We ran r2SCAN calculations in VASP for 8 crystals that contain gold, and the table shows the resulting volume per atom and Drude plasma energy.

```
crystal           volume per atom (Å³)  Drude plasma energy (eV)
Au5Sn (R32)                      18.42                       6.6
Li3Au (Fm-3m)                    15.09                       6.1
La2CuAu (P4/mmm)                 25.53                       5.1
InCuAu2 (P-6m2)                  17.56                       6.8
MgAu (P4/nmm)                    18.32                       7.8
AgAu5 (R32)                      17.55                       8.1
InAu2SnSb (P3m1)                 24.47                       7.6
TiAu (P4/nmm)                    16.86                       4.1
```

The Drude plasma energy spans from 4.1 eV for TiAu up to 8.1 eV for AgAu5. We see no clear connection between Drude plasma energy and volume per atom across these crystals.